**Calculated electron affinity and surface energy for films with (001) faces**

Below you will find 15 films with (001) faces. Their electron affinity and surface energy were calculated with PBE, and Quantum ESPRESSO was the program used.

| crystal | crystal structure | film | electron affinity (eV) | surface energy (J/m²) |
|---|---|---|---|---|
| Sr2ZrHfO6(001) | P2_1/c | 5.9 Å | 1.8 | 1.015 |
| HfO2(001) | Pbca | 15.3 Å | 3.4 | 1.586 |
| Na2InCuP2(001) | P-4m2 | 7.1 Å | 2.1 | 0.241 |
| Y2ZrCdO6(001) | P2_1/c | 8.6 Å | 3.2 | 1.167 |
| KBr(001) | rock salt | 13.4 Å | 1.7 | 0.102 |
| TlCl(001) | rock salt | 6.5 Å | 2.2 | 0.045 |
| ZnO(001) | rock salt | 6.5 Å | 4.5 | 0.584 |
| AgReO4(001) | I4_1/a | 11.6 Å | 5.0 | 0.156 |
| SnF2(001) | P4_12_12 | 10.6 Å | 2.4 | 0.144 |
| SnSe(001) | rock salt | 9.0 Å | 3.9 | 0.215 |
| BaO2(001) | I4/mmm | 10.4 Å | 1.9 | 0.222 |
| Ba2HfO4(001) | I4/mmm | 20.4 Å | 0.9 | 0.504 |
| HfSnO4(001) | P2/c | 10.6 Å | 3.8 | 1.190 |
| Hg(001) | bcc | 3.8 Å | 3.3 | 0.069 |
| GeSnO4(001) | P2_1/c | 5.1 Å | 6.3 | 1.140 |

Looking down the column, GeSnO4(001) has the largest electron affinity in the table (6.3 eV), while Ba2HfO4(001) has the smallest (0.9 eV). Next, look at electron affinity against surface energy. Here the values do not follow any clear pattern. Splitting the table into two groups helps. Those that contain tin, 4 crystals in all, average 4.1 eV in electron affinity, compared with 2.7 eV for the rest.